### Band gap and mean nearest-neighbour distance of films that contain sulfur

Take 9 films that contain sulfur. Their band gap and mean nearest-neighbour distance, as listed below, were obtained from PBEsol calculations in the unnamed code.

```
crystal         crystal structure                    film  band gap (eV)  mean nearest-neighbour distance (Å)
Cd2TeS(110)                     –   9 Å, S at the surface          0.986                               2.5802
ReTeS(001)                  F-43m                   5.0 Å          0.000                               2.4411
VTl2CS(11-20)               P-6m2                   5.2 Å          0.000                               2.3247
GaInS2(100)                Pmn2_1                   5.7 Å          0.803                               2.3030
ZnHgS2(10-10)              P6_3mc                   3.4 Å          1.353                               2.2879
Cu2GeSe2S(100)             Cmc2_1                  17.3 Å          0.304                               2.2760
Cu2GeTeS2(100)               Imm2                   5.9 Å          0.000                               2.2742
InAg2BS4(100)                 I-4                  13.9 Å          1.076                               2.1205
Ti2Nb2SO7(100)                  –  13 Å, S at the surface          0.000                               1.9712
```

Take GaInS2(100) and ZnHgS2(10-10). The mean nearest-neighbour distance barely differs, 2.3030 Å versus 2.2879 Å. The band gap does differ, 0.803 eV versus 1.353 eV. Does the band gap follow the mean nearest-neighbour distance? In this table, not in any clear way.